Crystals that contain magnesium, calculated effective electron mass and band gap

The table lists effective electron mass and band gap for 12 crystals that contain magnesium, calculated with PBE in Elk. All crystal structures had first been relaxed with PBEsol.

```json
[
  {"crystal": "MgSe (wurtzite)", "electron mass (mₑ)": 0.197, "band gap (eV)": 2.7},
  {"crystal": "MgZnTe2 (P-4m2)", "electron mass (mₑ)": 0.135, "band gap (eV)": 1.6},
  {"crystal": "KMgH3 (cubic perovskite)", "electron mass (mₑ)": 0.361, "band gap (eV)": 2.6},
  {"crystal": "MgO (rock salt)", "electron mass (mₑ)": 0.349, "band gap (eV)": 4.7},
  {"crystal": "Mg2AsI (P3m1)", "electron mass (mₑ)": 0.171, "band gap (eV)": 0.9},
  {"crystal": "MgTe (wurtzite)", "electron mass (mₑ)": 0.175, "band gap (eV)": 2.5},
  {"crystal": "Mg2ZnCdTe4 (P-4m2)", "electron mass (mₑ)": 0.132, "band gap (eV)": 1.6},
  {"crystal": "MgSc2Se4 (spinel)", "electron mass (mₑ)": 0.437, "band gap (eV)": 1.1},
  {"crystal": "MgTe (zinc blende)", "electron mass (mₑ)": 0.172, "band gap (eV)": 2.5},
  {"crystal": "MgZnSe2 (P3m1)", "electron mass (mₑ)": 0.136, "band gap (eV)": 1.7},
  {"crystal": "MgCdSeS (P3m1)", "electron mass (mₑ)": 0.172, "band gap (eV)": 1.8},
  {"crystal": "MgSc2S4 (spinel)", "electron mass (mₑ)": 0.526, "band gap (eV)": 1.5}
]
```

The largest band gap belongs to MgO (4.7 eV), the smallest to Mg2AsI (0.9 eV). Sorting by band gap leaves the effective electron mass without a clear pattern. Band gaps from PBE are usually smaller than measured ones.